# Surface energy, mean nearest-neighbour distance, ionisation energy and band gap calculated for films with (110) faces that contain selenium

The surface energy, mean nearest-neighbour distance, ionisation energy and band gap of 7 films with (110) faces that contain selenium are listed in the table below. All values were calculated at the LDA level with SIESTA 5.4.2.

| crystal | crystal structure | film | surface energy (J/m²) | mean nearest-neighbour distance (Å) | ionisation energy (eV) | band gap (eV) |
|---|---|---|---|---|---|---|
| InCuSe2(110) | I-42d | 8.2 Å | 0.547 | 2.4125 | 5.3 | 0.727 |
| GeSnSe2(110) | Cmc2_1 | 8.3 Å | 0.416 | 2.6276 | 4.7 | 0.789 |
| HgSe(110) | zinc blende | 13.0 Å | 0.358 | 2.5896 | 5.4 | 0.436 |
| GaCuSe2(110) | I-42d | 4.0 Å | 0.527 | 2.3504 | 5.7 | 1.986 |
| SnPb2TeSe2(110) | I4/mmm | 9.2 Å | 0.412 | 2.9810 | 4.3 | 0.294 |
| SrSe(110) | rock salt | 15.4 Å | 0.972 | 3.0155 | 3.9 | 1.804 |
| CdSe(110) | zinc blende | 6.5 Å | 0.505 | 2.5911 | 5.9 | 1.558 |

In most cases, the mean nearest-neighbour distance is smaller where the ionisation energy is higher. This tendency does not hold for CdSe(110) and InCuSe2(110). Although CdSe(110) has the higher ionisation energy of the two (5.9 eV against 5.3 eV), its mean nearest-neighbour distance, 2.5911 Å, is larger than that of InCuSe2(110), 2.4125 Å. The highest ionisation energy in the table is found for CdSe(110) (5.9 eV), and the lowest for SrSe(110) (3.9 eV).